The volume per atom and density of 14 crystals of two elements are given below. These values come from calculations with PBE in VASP 6.6.1. The mean atomic masses require no calculation. They are taken from the formulas.

```
crystal   structure  mean atomic mass (u)  volume per atom (Å³)  density (g/cm³)
Si3S     Cu3Au type                  29.1                  15.6              3.1
SiBr7          R-3m                  73.4                  32.0              3.8
Mg2S3          R-3m                  29.0                  19.5              2.5
Sn5H          F-43m                  99.1                  27.8              5.9
CaHg      CsCl type                 120.3                  27.5              7.3
Li2Sn         P-3m1                  44.2                  22.0              3.3
Zr3H         P6/mmm                  68.7                  20.6              5.5
SiF2           Pnnm                  22.0                  14.7              2.5
B6C          P4/mmm                  11.0                   6.9              2.6
Si5Ge          Pmmm                  35.5                  15.5              3.8
Be6S           P31m                  12.3                  11.3              1.8
Ga5Mo        P4/mmm                  74.1                  16.4              7.5
Be3Se4        F-43m                  49.0                  24.9              3.3
ZnH3     Cu3Au type                  17.1                   6.3              4.5
```

Of all the crystals, SiBr7 has the largest volume per atom, with 32.0 Å³. At the other end stands ZnH3, with 6.3 Å³. A tendency appears when we sort by the volume per atom. As the volume per atom becomes larger, the mean atomic mass mostly becomes higher. Li2Sn and Ga5Mo run against this tendency. Although Li2Sn has the larger volume per atom (22.0 Å³, compared with 16.4 Å³ for Ga5Mo), its mean atomic mass of 44.2 u is lower than the 74.1 u of Ga5Mo.

Volumes from PBE tend to be a little larger than measured ones. As a result, the densities come out slightly low.